Calculated volume per atom and density for crystals of three elements

What follows is a table of volume per atom and density for 8 crystals of three elements, computed with PW91 in VASP. Unlike the other columns, the mean atomic mass is simply worked out from the formula and is not a computed result.

| crystal | structure | volume per atom (Å³) | mean atomic mass (u) | density (g/cm³) |
|---|---|---|---|---|
| BPO4 | I-4 | 11.00 | 17.63 | 2.661 |
| SrAuSi3 | I4mm | 19.83 | 73.77 | 6.177 |
| Li3BrO | Pm-3m | 12.59 | 23.34 | 3.079 |
| Sr3SnO | Pm-3m | 27.64 | 79.51 | 4.777 |
| LaRhGe3 | I4mm | 20.28 | 91.94 | 7.528 |
| TlCu2S2 | I4/mmm | 19.09 | 79.12 | 6.883 |
| BaTiO3 | Amm2 | 13.47 | 46.64 | 5.749 |
| KNbO3 | cubic perovskite | 13.03 | 36.00 | 4.588 |

On the whole, the mean atomic mass goes up with the density: where the density is higher, the mean atomic mass is mostly higher too. Compare SrAuSi3 with Sr3SnO: the density is 6.177 g/cm³ for SrAuSi3 and 4.777 g/cm³ for Sr3SnO, so SrAuSi3 has the higher density. Even so, its mean atomic mass of 73.77 u is lower than the 79.51 u of Sr3SnO. Sr3SnO has the heavier atoms, yet it is the less dense of the two. That is because its volume per atom is larger: 27.64 Å³ for Sr3SnO compared with 19.83 Å³ for SrAuSi3. Since density is mean atomic mass divided by volume per atom, this is enough to account for it.